Point defects in crystals that contain nitrogen and their distance to the site's neighbours, change in volume per atom and density of states near the Fermi level

For 16 point defects in crystals that contain nitrogen, the distance to the site's neighbours, change in volume per atom and density of states near the Fermi level were calculated with PBEsol, using VASP, and the results are collected in the following table.

| crystal | crystal structure | defect | mean distance to neighbours (Å) | change in volume (%) | DOS within 0.4 eV of the Fermi level (states/eV per atom) |
|---|---|---|---|---|---|
| Zr2N | rutile | 6.25% Nb | 2.1930 | -1.11 | 0.5 |
| In2AsN | P3m1 | 16.7% Cd | 2.2775 | -0.38 | 0.2 |
| Sc3Te3N | P-62m | C-doped, cell of 28 atoms | 2.0258 | -0.22 | 0.2 |
| ZrTaN2 | P-6m2 | Hf-doped, cell of 36 atoms | 2.2536 | -0.21 | 0.4 |
| Zr2Hf5NbN8 | Pm | 6.25% O | 2.3258 | 0.06 | 0.3 |
| TiNbMo2N4 | P2/m | 25% W | 2.1570 | 0.17 | 0.3 |
| Nb2W3C2N3 | P3m1 | 12.5% Hf | 2.3052 | 0.49 | 0.3 |
| Ga2PN | P3m1 | S-doped, cell of 36 atoms | 2.3456 | 0.54 | 0.1 |
| Zr8N5 | P-4m2 | 6.25% Sn | 2.4313 | 0.97 | 0.5 |
| RuWN | P4/nmm | 25% C | 2.0834 | 1.06 | 0.6 |
| MoN | P6_3mc | 12.5% B | 2.1793 | 1.25 | 0.5 |
| Zr3HfN4 | Pm-3m | S-doped, cell of 64 atoms | 2.4444 | 1.49 | 0.3 |
| Zr4C3N | R-3m | S-doped, cell of 32 atoms | 2.4849 | 2.74 | 0.2 |
| Zr5HfN6 | Pmmm | P-doped, cell of 24 atoms | 2.4537 | 4.30 | 0.3 |
| Ta2N | CdI2 type | Se-doped, cell of 27 atoms | 2.4059 | 4.60 | 0.4 |
| ZrHf4N5 | I4/mmm | 25% Sn | 2.6319 | 12.34 | 0.3 |

A tendency can be seen in the table: a larger distance to the site's neighbours mostly comes with a larger change in volume per atom. In2AsN with 16.7% Cd and RuWN with 25% C form an exception: with distance to the site's neighbours values of 2.2775 Å and 2.0834 Å, the change in volume per atom of In2AsN with 16.7% Cd (-0.38 %) is smaller than that of RuWN with 25% C (1.06 %). Of the crystals listed, ZrHf4N5 with 25% Sn has the largest distance to the site's neighbours, 2.6319 Å, and C-doped Sc3Te3N the smallest, 2.0258 Å.